**Niobium vacancies and their defect formation energy, maximum shift of a host atom and outward shift of the neighbours**

The table below lists 11 niobium vacancies with their defect formation energy, maximum shift of a host atom and outward shift of the neighbours. All values were calculated with MACE-MPA-0+D3(BJ) in MACE.

| crystal | crystal structure | defect | defect formation energy (eV) | max. shift of a host atom (Å) | mean outward shift of neighbours (Å) |
|---|---|---|---|---|---|
| LiNbO2 | P6_3/mmc | Nb vacancy, cell of 31 atoms | 2.2 | 0.11 | 0.057 |
| Li2NbSbO6 | R3 | Nb vacancy, cell of 39 atoms | 16.3 | 0.24 | 0.118 |
| La3NbO7 | Cmcm | Nb vacancy, cell of 43 atoms | 15.7 | 0.36 | 0.219 |
| Nb2Br5Cl3 | Cm | Nb vacancy, cell of 29 atoms | 3.6 | 0.81 | 0.202 |
| K3TaNb2O9 | P4mm | Nb vacancy (site 1 of 2), cell of 29 atoms | 15.8 | 0.22 | 0.056 |
| YScNb2O8 | P2 | Nb vacancy (4-fold site), cell of 23 atoms | 16.3 | 0.67 | 0.412 |
| LiNbO3 | R3c | Nb vacancy, cell of 39 atoms | 16.0 | 0.45 | 0.293 |
| LaScNb2O8 | I-4 | Nb vacancy (site 1 of 2), cell of 23 atoms | 12.0 | 0.78 | 0.424 |
| NbI2O | C2 | Nb vacancy, cell of 31 atoms | 4.0 | 0.35 | 0.109 |
| TaNbAsP | Cm | Nb vacancy (next to 4 As and 2 P), cell of 35 atoms | 2.8 | 0.14 | −0.089 |
| Li2TaNbO6 | R3 | Nb vacancy, cell of 39 atoms | 16.7 | 0.45 | 0.257 |

The largest outward shift of the neighbours in the table belongs to the Nb vacancy in LaScNb2O8 (0.424 Å). The smallest outward shift of the neighbours belongs to the Nb vacancy in TaNbAsP (−0.089 Å). If you compare pairs of crystals, the one with the larger maximum shift of a host atom mostly also has the larger outward shift of the neighbours. Compare the Nb vacancy in Nb2Br5Cl3 with the Nb vacancy in LiNbO3: the Nb vacancy in Nb2Br5Cl3 has a larger maximum shift of a host atom (0.81 Å versus 0.45 Å), and still its outward shift of the neighbours of 0.202 Å is smaller than the 0.293 Å of the Nb vacancy in LiNbO3. The defect energies are for neutral defects, with atoms exchanged with the pure elements.